Calculated effective hole mass and lattice parameter c for crystals of space group R-3 that contain oxygen

This report covers 7 crystals of space group R-3 that contain oxygen. Their effective hole mass and lattice parameter c were obtained from vdW-DF-C09 calculations carried out with SIESTA 5.4.2.

\begin{tabular}{lrr}
\hline
crystal & hole mass (mₑ) & c (Å) \\
\hline
BaSbO3 & 0.634 & 14.5925 \\
Li2TaSbO6 & 2.109 & 13.6346 \\
Na2NbSbO6 & 3.323 & 13.5583 \\
Li2VSbO6 & 1.977 & 13.5251 \\
La2ScAlO6 & 0.985 & 13.3934 \\
Y2ScAlO6 & 0.940 & 13.0088 \\
Li2SbPO6 & 2.504 & 12.9243 \\
\hline
\end{tabular}

In this table the lattice parameter c and the effective hole mass show no clear relation to each other.